Table of substitution energy, maximum gap near the Fermi level and change in volume per atom for gallium-doped crystals that contain nitrogen

Calculations with PBEsol in VASP were carried out for 14 gallium-doped crystals that contain nitrogen, and the resulting substitution energy, maximum gap near the Fermi level and change in volume per atom are tabulated below.

```
crystal     crystal structure                                                             defect  substitution energy (eV)  max. gap near the Fermi level (eV)  change in volume (%)
Si2GeN4                    Cc                                         Ga-doped, cell of 28 atoms                      0.80                                 3.5                   0.8
Mg2AlIN2                I-4m2                                         Ga-doped, cell of 30 atoms                      2.08                                 1.7                   0.0
Mg2SiSnN4                  C2                                         Ga-doped, cell of 32 atoms                      4.02                                 1.9                   1.8
ScAlN2                   C2/m  Ga-doped, +1% biaxial strain in the (001) plane, cell of 32 atoms                      2.17                                 0.7                   0.3
SiGeSnN4                   Cc                                         Ga-doped, cell of 28 atoms                     -0.57                                 1.7                  -1.8
YSc2InN4                 Pmmm                                         Ga-doped, cell of 32 atoms                     -0.43                                 0.6                  -1.6
Ge2SiN4                  Imma                                         Ga-doped, cell of 28 atoms                      3.57                                 2.0                   2.0
Mg2SiGeN4                P2_1                                         Ga-doped, cell of 32 atoms                      4.17                                 3.1                   1.9
Si3Ge2SnN8                 C2                                         Ga-doped, cell of 28 atoms                      3.12                                 2.1                   2.1
ZnN2O6                   Pa-3                                         Ga-doped, cell of 36 atoms                      1.35                                 3.2                  -1.8
AlN                  P6_3/mmc                                         Ga-doped, cell of 32 atoms                      2.29                                 3.1                   0.9
InAlN2                  I-42d                                         Ga-doped, cell of 40 atoms                      1.80                                 1.3                   0.4
SiGe5N8                  R-3m                                         Ga-doped, cell of 28 atoms                      0.81                                 2.3                   0.7
Sc3InN4                  Pmmm                                         Ga-doped, cell of 32 atoms                     -0.53                                 0.6                  -1.6
```

The substitution energy ranges from -0.57 eV for Ga-doped SiGeSnN4 to 4.17 eV for Ga-doped Mg2SiGeN4. A tendency is seen for the substitution energy to be higher in crystals whose change in volume per atom is larger.

This does not hold for Ga-doped Si2GeN4 and Ga-doped Mg2AlIN2. The change in volume per atom of Ga-doped Si2GeN4 is larger, 0.8 % against 0.0 %, while its substitution energy is lower, 0.80 eV against 2.08 eV. Crystals that contain magnesium, 3 in number, have a mean substitution energy of 3.42 eV. For the others the mean is 1.31 eV. With atoms exchanged with the pure elements as reference, the energies of the neutral defects are given.